### Calculated volume per atom and elastic constant C12 of crystals of space group P3m1

We calculated the volume per atom and elastic constant C12 of 13 crystals of space group P3m1 with SevenNet-0 in SevenNet. The table collects the results. The mean atomic mass is not computed but derived from the chemical formula.

| crystal | volume per atom (Å³) | C12 (GPa) | mean atomic mass (u) |
|---|---|---|---|
| Al4GaBN6 | 10.0 | 333.4 | 22.7 |
| Ti2Si3C5 | 11.4 | 148.4 | 24.0 |
| Al6SbN5 | 13.1 | 114.5 | 29.5 |
| TiCrC | 11.5 | 51.2 | 37.3 |
| Al3NiCu | 14.4 | 108.3 | 40.6 |
| MgZn4CdO6 | 13.1 | 89.5 | 41.2 |
| InAlN2 | 13.3 | 116.3 | 42.5 |
| Al4As3P | 22.9 | 54.1 | 45.5 |
| MgZn2CdS4 | 22.4 | 46.2 | 49.5 |
| ZnSnO2 | 16.2 | 34.3 | 54.0 |
| ZrNb2Mn8Al | 13.3 | 160.1 | 62.0 |
| Li3LaBiP | 21.3 | 27.4 | 66.6 |
| Zn3Cd3Se2S4 | 24.3 | 45.6 | 68.3 |

As a tendency, a lower elastic constant C12 is found together with a larger volume per atom. Compared with TiCrC, InAlN2 has the larger volume per atom (13.3 Å³ against 11.5 Å³), yet its elastic constant C12 is higher, at 116.3 GPa against 51.2 GPa. Likewise, Al4As3P has a larger volume per atom than ZnSnO2 (22.9 Å³ vs. 16.2 Å³) but a higher elastic constant C12 (54.1 GPa vs. 34.3 GPa). The 3 crystals that contain nitrogen have a mean elastic constant C12 of 188.1 GPa, the others one of 76.5 GPa.